**Poisson's ratio, Young's modulus, lattice parameter b and lattice parameter c of crystals of space group C2/c that contain oxygen**

In this section I turn to 6 crystals of space group C2/c that contain oxygen. Their Poisson's ratio, Young's modulus, lattice parameter b and lattice parameter c, as listed below, come from calculations with PET-OMAD-S that I carried out in UPET 0.3.1.

```
crystal  Poisson's ratio  Young's modulus (GPa)   b (Å)   c (Å)
LaNbO4            0.3641                     95  11.433  5.2195
LaTaO4            0.3542                    112  11.436  5.1609
LuTaO4            0.3001                    166  10.805  5.0191
YNbO4             0.3117                    169  10.897  5.0618
ScTaO4            0.3238                    171  10.546  4.9184
NbAlO4            0.3097                    255  10.098  4.6951
```

I find that Poisson's ratio and lattice parameter c tend to rise together: where the Poisson's ratio is higher, the lattice parameter c is usually larger as well. A counterexample: ScTaO4 (Poisson's ratio 0.3238, lattice parameter c 4.9184 Å) and LuTaO4 (Poisson's ratio 0.3001, lattice parameter c 5.0191 Å). The Poisson's ratio of ScTaO4 is higher, yet its lattice parameter c is smaller. Of the crystals in the table, LaNbO4 has the highest Poisson's ratio, 0.3641, and LuTaO4 the lowest, 0.3001.